## Crystals of space group R-3m and their computed minimum direct gaps

Calculations with LDA (VWN) in FLEUR supply the minimum direct gaps of 10 crystals of space group R-3m, and the table collects the results. The structures used here were not relaxed with the same method but had been relaxed beforehand with r2SCAN. The mean atomic mass requires no calculation of the crystal at all, since it follows from the formula.

| crystal | minimum direct gap (eV) | mean atomic mass (u) |
|---|---|---|
| Pb2SeS | 0.29 | 131.36 |
| AgBiO2 | 1.98 | 87.21 |
| InAgO2 | 0.94 | 63.67 |
| LaZnPO | 0.98 | 62.82 |
| ZrHfO4 | 3.50 | 55.62 |
| HfGe5N8 | 0.92 | 46.69 |
| NaRhO2 | 1.25 | 39.47 |
| Ca3ZnO4 | 3.22 | 31.20 |
| BP | 2.37 | 20.89 |
| Li5Cl2F3 | 4.39 | 16.26 |

Of all the crystals in the table, Li5Cl2F3 has the largest minimum direct gap, at 4.39 eV, whereas Pb2SeS has the smallest minimum direct gap, at 0.29 eV. As a tendency, the crystals whose minimum direct gap is larger show a lower mean atomic mass, even if a few do not fit. AgBiO2 and HfGe5N8 run against this tendency. AgBiO2 has the larger minimum direct gap (1.98 eV against 0.92 eV), while its mean atomic mass of 87.21 u is higher than the 46.69 u of HfGe5N8. Another case runs against the tendency too. The minimum direct gap of ZrHfO4 is larger than that of NaRhO2, 3.50 eV as against 1.25 eV, but ZrHfO4 shows a higher mean atomic mass, 55.62 u as opposed to 39.47 u.